This memo covers 10 crystals of three elements. Their band gap, mean nearest-neighbour distance and density come from HSE06 calculations run in the unnamed code and are given in the table that follows. Do not count the mean atomic mass among the computed results. It is fixed by the formula.

| crystal | structure | band gap (eV) | mean atomic mass (u) | mean nearest-neighbour distance (Å) | density (g/cm³) |
|---|---|---|---|---|---|
| Hg5Te2Se3 | R3m | 0.0 | 149.51 | 2.7041 | 7.81 |
| PtSiGe | half-Heusler | 0.0 | 98.60 | 2.5445 | 9.68 |
| SiGe3Sn2 | Imm2 | 0.5 | 80.57 | 2.4876 | 5.14 |
| Hf3TiN4 | Pmmm | 0.0 | 79.92 | 2.2109 | 11.98 |
| Sb2SeO2 | I4/mmm | 0.5 | 70.90 | 2.4275 | 7.06 |
| NbTlO4 | P2/c | 3.6 | 60.21 | 1.9545 | 7.88 |
| CdSnO3 | R-3 | 2.8 | 55.82 | 2.0821 | 7.14 |
| ScSbO3 | R3m | 4.7 | 42.94 | 2.0013 | 4.81 |
| Sc6TeO12 | R-3 | 5.6 | 31.02 | 1.9910 | 4.55 |
| Ti4C3O | Cmmm | 0.0 | 30.44 | 2.1197 | 5.13 |

The mean band gap is 2.9 eV among the 6 crystals that contain oxygen and 0.1 eV among those that do not. The table shows an inverse tendency between band gap and mean nearest-neighbour distance. A larger band gap mostly comes with a smaller mean nearest-neighbour distance. When SiGe3Sn2 and Ti4C3O are compared, the tendency is reversed: SiGe3Sn2 has the larger band gap, 0.5 eV against 0.0 eV, yet its mean nearest-neighbour distance is larger, 2.4876 Å against 2.1197 Å.